The table lists the formation energies of 12 crystals of two elements, calculated with r2SCAN+D4 in the unnamed code. Unlike the other columns, the mean atomic mass follows directly from the formula.

```
crystal	mean atomic mass (u)	formation energy (eV/atom)
PbSe (zinc blende)	143.09	-0.406
W5Ge3 (I4/mcm)	142.14	0.207
Sr2Sb (I4/mmm)	99.00	-1.040
AuAl2 (fluorite)	83.64	-0.466
GaAs (rock salt)	72.32	-0.053
CsH (rock salt)	66.96	-0.316
RhAl (CsCl type)	64.95	-1.176
Ni3Ge (Pm-3m)	62.18	-0.264
NiSi2 (fluorite)	38.29	-0.382
CaO (CsCl type)	28.04	-2.781
SiC (rock salt)	20.05	0.474
Li2O2 (P6_3/mmc)	11.47	-1.561
```

There is no evident relation between mean atomic mass and formation energy in these data.